# Density and band gap for a set of crystals that contain oxygen

We calculated the density and band gap of 12 crystals that contain oxygen with PBE, using VASP. The results are given in the table.

```
crystal   structure  density (g/cm³)  band gap (eV)
ZrSi3O8       P-4m2              2.1           4.66
SiGeO4       P6_3mc              2.4           4.04
HfO2           P4mm             10.6           3.03
Mg3Zn2O5       Immm              4.8           2.50
Mg3Zn2O5     I4/mmm              4.8           2.04
SnO2           Pa-3              7.2           0.56
Be3Cd2O3     P6/mmm              3.4           0.37
B2O            R-3m              3.1           0.00
La2TaO2      P4/mmm              5.8           0.00
Be2Cd2O      I4/mmm              3.9           0.00
Sn2TeO3       P-6m2              5.1           0.00
Al3TeO4       Pm-3m              3.9           0.00
```

The band gap shows no clear trend with the density.